**Net spin moment per atom and band gap of crystals that contain fluorine, calculated**

Scope: 6 crystals that contain fluorine. Quantities: net spin moment per atom and band gap. All were calculated with PBEsol in CP2K 2026.2.

| crystal | structure | net moment per atom (μB) | band gap (eV) |
|---|---|---|---|
| CeTl3F6 | Fm-3m | 0.10 | 1.4 |
| Cs3CeF6 | Fm-3m | 0.10 | 3.0 |
| Cs2MnF6 | Fm-3m | 0.33 | 2.7 |
| LiVF3 | P6_3/mmc | 0.60 | 0.5 |
| Ti4HF7 | P-43m | 0.67 | 0.6 |
| MgFeF4 | Cmmm | 0.67 | 0.0 |

Sorting by band gap roughly reverses the order by net spin moment per atom. A larger band gap mostly means a smaller net spin moment per atom. Compare Cs2MnF6 and CeTl3F6. Band gap: 2.7 eV and 1.4 eV. Net spin moment per atom: 0.33 μB and 0.10 μB. So Cs2MnF6 has the larger band gap but the larger net spin moment per atom.